**Computed band gap and density for crystals of four elements**

We calculate the band gap and density of 10 crystals of four elements with r2SCAN, using VASP 6.6.1, and collect the values in the table below.

| crystal | structure | band gap (eV) | density (g/cm³) |
|---|---|---|---|
| TiTa2NbC4 | P2/m | 0.00 | 10.44 |
| Sc5MnAl2C2 | I4/mmm | 0.00 | 3.41 |
| AlCuPt2F12 | P-1 | 0.80 | 6.01 |
| TaW3Mo2N6 | P3m1 | 0.00 | 13.52 |
| K3NaCr2O8 | P-3m1 | 3.09 | 2.81 |
| KAs4ClO6 | P6/mmm | 3.92 | 3.66 |
| Ta5NbPtIr | Pmm2 | 0.00 | 16.78 |
| MgZn6SnO8 | Cm | 0.61 | 5.47 |
| MgZn2Te2Se | P3m1 | 1.07 | 4.83 |
| ZrWSiC | R3m | 0.00 | 8.99 |

The highest density belongs to Ta5NbPtIr (16.78 g/cm³), the lowest to K3NaCr2O8 (2.81 g/cm³). The table shows a tendency for the band gap to decrease as the density increases. AlCuPt2F12 departs from this tendency: its density is higher than that of Sc5MnAl2C2 (6.01 g/cm³ against 3.41 g/cm³), yet its band gap is larger (0.80 eV against 0.00 eV).

Calculations of this kind do not show whether all of these crystals can be made, and some of them exist only on paper.